**Results for point defects in crystals that contain carbon: density of states near the Fermi level and maximum shift of a host atom**

Using Quantum ESPRESSO with PBEsol, we computed density of states near the Fermi level and maximum shift of a host atom for 14 point defects in crystals that contain carbon. The values follow.

| crystal | crystal structure | defect | DOS within 0.4 eV of the Fermi level (states/eV per atom) | max. shift of a host atom (Å) |
|---|---|---|---|---|
| Zr2CN | P4/mmm | N vacancy, cell of 31 atoms | 0.247 | 0.10 |
| ZrTa4C5 | I4/m | O interstitial, cell of 31 atoms | 0.279 | 0.54 |
| TiNbCN | P4/mmm | N-on-C antisite, cell of 32 atoms | 0.381 | 0.04 |
| NbVC | P3m1 | V-on-Nb antisite, cell of 27 atoms | 0.633 | 0.03 |
| Ti2CO | R-3m | Ti vacancy, cell of 27 atoms | 0.335 | 0.12 |
| ZrHfC2 | R-3m | Zr vacancy, cell of 27 atoms | 0.295 | 0.11 |
| Zr2Hf2CN3 | P-3m1 | Zr vacancy, cell of 31 atoms | 0.255 | 0.11 |
| Nb2C | Pnma | B interstitial, cell of 25 atoms | 0.407 | 0.08 |
| Zr3CN | R-3 | O interstitial, cell of 31 atoms | 0.482 | 0.08 |
| Ti2CN | Amm2 | N vacancy (site 3 of 3), cell of 23 atoms | 0.308 | 0.09 |
| Hf2Ta3C5 | C2/m | Hf vacancy, cell of 29 atoms | 0.237 | 0.09 |
| Ta4C3 | R3m | Ta vacancy (site 4 of 4), cell of 27 atoms | 0.387 | 0.09 |
| HfNb2CN2 | P-3m1 | Hf vacancy, cell of 23 atoms | 0.287 | 0.10 |
| Si2GeC | Pmm2 | Ge interstitial, cell of 33 atoms | 0.161 | 2.85 |

A larger maximum shift of a host atom mostly goes with a lower density of states near the Fermi level. One case against the tendency is the Ti vacancy in Ti2CO versus the Hf vacancy in Hf2Ta3C5: maximum shift of a host atom 0.12 Å against 0.09 Å, but density of states near the Fermi level 0.335 states/eV per atom against 0.237 states/eV per atom, so the density of states near the Fermi level of the Ti vacancy in Ti2CO is higher. For the 4 entries that contain niobium, the mean density of states near the Fermi level comes to 0.427 states/eV per atom, compared with 0.299 states/eV per atom for the rest.